The values below are minimum direct gaps of 10 crystals that contain oxygen, computed with BLYP as implemented in Quantum ESPRESSO. A prior relaxation with PBEsol provided the crystal structures for these calculations. Mean atomic masses are taken from the formulas, while all other values are calculated.

\begin{tabular}{lrr}
\hline
crystal & minimum direct gap (eV) & mean atomic mass (u) \\
\hline
NbPO5 (P4/nmm) & 3.6 & 29 \\
HfTi2Pb3O9 (Pmm2) & 2.4 & 69 \\
LaYAl2O6 (P4/mmm) & 3.7 & 38 \\
Ba2Sc4ZrTiO12 (Pm) & 2.6 & 39 \\
CaSc2ZrO6 (P2\_1/c) & 3.4 & 32 \\
YBi2ClO4 (P4/mmm) & 1.7 & 76 \\
ZrO2 (P2\_1/c) & 3.8 & 41 \\
SrTi2PbO6 (I-42m) & 2.1 & 49 \\
ZrHfTi2O8 (C222) & 2.3 & 41 \\
Sc2ZrPbO6 (P2\_1/c) & 0.8 & 48 \\
\hline
\end{tabular}

The largest minimum direct gap in the table belongs to ZrO2 (3.8 eV), the smallest to Sc2ZrPbO6 (0.8 eV). As a tendency, mean atomic mass and minimum direct gap move in opposite directions across these crystals. ZrO2 has a higher mean atomic mass than CaSc2ZrO6 (41 u against 32 u), yet its minimum direct gap is larger: 3.8 eV against 3.4 eV. Another counterexample is found in HfTi2Pb3O9 and Sc2ZrPbO6. With 69 u, HfTi2Pb3O9 has a higher mean atomic mass than Sc2ZrPbO6 with 48 u, while its minimum direct gap (2.4 eV) is larger than that of Sc2ZrPbO6 (0.8 eV). Averaged over the 3 crystals that contain lead, the minimum direct gap is 1.8 eV, compared with 3.0 eV for the rest.